**The band gap, mean nearest-neighbour distance and density of crystals that contain caesium**

Calculations with PBE in VASP give the band gap, mean nearest-neighbour distance and density of 10 crystals that contain caesium, collected in the table. Unlike the other columns, the mean atomic mass comes directly from the formula, not from the calculations. Compared with measurement, PBE generally yields band gaps that are too small.

| crystal | structure | band gap (eV) | mean nearest-neighbour distance (Å) | mean atomic mass (u) | density (g/cm³) |
|---|---|---|---|---|---|
| Cs2LiAlI6 | P4/mmm | 0.2 | 3.054 | 106 | 4.21 |
| CsW2C6 | Fd-3m | 0.0 | 2.273 | 64 | 4.99 |
| Cs4HfSnI12 | R-3m | 0.6 | 3.188 | 131 | 4.49 |
| Cs2AlCuI6 | P4/mmm | 0.0 | 3.056 | 112 | 4.74 |
| CsTlF3 | Fm-3m | 2.1 | 2.504 | 79 | 5.66 |
| CsRbZrCl6 | F-43m | 3.7 | 2.766 | 58 | 2.91 |
| Cs4InAgH8 | Cmmm | 0.0 | 2.196 | 54 | 3.28 |
| CsSrAl7Ge | P4mm | 0.0 | 2.841 | 48 | 3.39 |
| Cs2LuAuI6 | P4/mmm | 0.0 | 3.158 | 140 | 4.95 |
| Cs2GePbBr6 | P4/mmm | 1.1 | 3.087 | 103 | 4.31 |

The data give no clear link between the density and the band gap.